Films that contain mercury, calculated density of states near the Fermi level, work function, surface energy and mean nearest-neighbour distance

The table below lists the density of states near the Fermi level, work function, surface energy and mean nearest-neighbour distance of 15 films that contain mercury, calculated with PBEsol in Quantum ESPRESSO 7.5.

| crystal | crystal structure | film | DOS within 0.2 eV of the Fermi level (states/eV per atom) | work function (eV) | surface energy (J/m²) | mean nearest-neighbour distance (Å) |
|---|---|---|---|---|---|---|
| Na2HgSn(110) | F-43m | 7.6 Å | 0.32 | 2.526 | 0.39 | 3.03 |
| NaHg(001) | Cmcm | 10.3 Å | 0.36 | 2.781 | 0.32 | 3.08 |
| BaHgPb(001) | C2/m | 18.3 Å | 0.40 | 2.850 | 0.48 | 3.17 |
| Ca3Hg2(100) | P4/mbm | 12.6 Å | 0.74 | 3.065 | 0.75 | 3.12 |
| La2HgSi2Pb(010) | Imm2 | 6.8 Å | 0.66 | 3.211 | 0.84 | 2.77 |
| CaHg(110) | CsCl type | 13.1 Å | 0.58 | 3.274 | 0.66 | 3.18 |
| LaHg2(11-20) | P6/mmm | 12.5 Å | 0.85 | 3.894 | 0.99 | 3.03 |
| In2Hg(100) | I4/mmm | 8.6 Å | 0.43 | 4.062 | 0.48 | 3.14 |
| CdNiHg2Pb2(11-20) | R-3m | 4.6 Å | 0.53 | 4.106 | 0.56 | 2.64 |
| InHg2(100) | I4/mmm | 7.3 Å | 0.49 | 4.153 | 0.44 | 3.03 |
| ZnBeHg2(001) | P2_1 | 12.6 Å | 0.33 | 4.464 | 0.42 | 2.39 |
| ZnCu2Hg(110) | Pmmm | 4.3 Å | 0.43 | 4.502 | 1.02 | 2.58 |
| HgRu2Si(110) | P4/mmm | 6.2 Å | 1.08 | 4.823 | 1.74 | 2.53 |
| MgHgS2(110) | P4/mmm | 5.3 Å | 0.19 | 4.941 | 0.34 | 2.59 |
| HgTe(100) | I-4m2 | 5.9 Å | 0.40 | 5.010 | 0.17 | 2.97 |

HgRu2Si(110) came out with the highest density of states near the Fermi level, 1.08 states/eV per atom. At the other end, MgHgS2(110) gave 0.19 states/eV per atom. In most cases, the crystals with the higher density of states near the Fermi level also showed the higher surface energy. Against the tendency, CaHg(110) shows a higher density of states near the Fermi level than ZnCu2Hg(110) (0.58 states/eV per atom vs. 0.43 states/eV per atom), while its surface energy is lower (0.66 J/m² vs. 1.02 J/m²).